Table of minimum direct gaps for crystals with the antifluorite structure

We calculated minimum direct gaps for 8 crystals with the antifluorite structure. The method was PBE. The program was FLEUR MaX-R8.1. The results are listed below. The input structures had been relaxed with r2SCAN. The mean atomic mass is derived from the formula, not from the calculations.

```
crystal  minimum direct gap (eV)  mean atomic mass (u)
Na2Se                        2.1                    42
Be2C                         4.1                    10
Rb2S                         2.4                    68
K2Te                         2.2                    69
Na2S                         2.5                    26
Li2O                         5.5                    10
Li2Te                        3.2                    47
Na2Te                        2.1                    58
```

Crystals with a larger minimum direct gap mostly have a lower mean atomic mass. Rb2S and Na2Se are one exception to this. The minimum direct gap of Rb2S is larger (2.4 eV against 2.1 eV). Its mean atomic mass is higher (68 u against 42 u). The mean minimum direct gap is 2.2 eV for the 3 crystals that contain sodium. For the remaining crystals it is 3.5 eV.